This table gives the maximum gap near the Fermi level and maximum shift of a host atom of 13 point defects in crystals that contain silicon. The figures were calculated, using PBE within CP2K 2026.2.

| crystal | crystal structure | defect | max. gap near the Fermi level (eV) | max. shift of a host atom (Å) |
|---|---|---|---|---|
| Si13Ge3 | Cm | Si vacancy (site 11 of 13), cell of 31 atoms | 0.288 | 0.817 |
| SiGe4SnN8 | Pm | Cu interstitial, cell of 29 atoms | 0.745 | 0.626 |
| SiGeSn2O8 | Cmm2 | O vacancy (site 4 of 4), cell of 23 atoms | 1.219 | 0.613 |
| SiGeO4 | I-4 | H interstitial, −2% biaxial strain in the (001) plane, cell of 31 atoms | 2.971 | 0.575 |
| HfSiSn2O8 | Cmm2 | O vacancy (site 1 of 4), cell of 23 atoms | 1.614 | 0.438 |
| Hf2SiSnO8 | I-4m2 | Hf vacancy (8-fold site), cell of 23 atoms | 2.386 | 0.392 |
| SrSiN2 | P2_1/c | Sr vacancy, cell of 31 atoms | 3.015 | 0.359 |
| HfSiO4 | I-4m2 | Si-on-Hf antisite, +1% biaxial strain in the (001) plane, cell of 24 atoms | 5.033 | 0.255 |
| Si5Sn3 | P-43m | Sn-on-Si antisite (next to 1 Si and 3 Sn), cell of 32 atoms | 0.330 | 0.178 |
| SiGe5N8 | Pm | Si-on-Ge antisite (site 4 of 5), cell of 28 atoms | 2.190 | 0.102 |
| Si2GeN4 | P2_1/m | Ge-on-Si antisite (site 2 of 2), cell of 28 atoms | 3.510 | 0.089 |
| Si5Ge2 | R-3m | Ge-on-Si antisite (site 2 of 5), cell of 42 atoms | 0.666 | 0.048 |
| Si3Ge | R3m | Si-on-Ge antisite (site 1 of 2), cell of 32 atoms | 0.703 | 0.047 |

The largest maximum shift of a host atom in the table belongs to the Si vacancy in Si13Ge3, at 0.817 Å, and the smallest to the Si-on-Ge antisite in Si3Ge, at 0.047 Å. In this table there is no clear relation between the maximum shift of a host atom and the maximum gap near the Fermi level.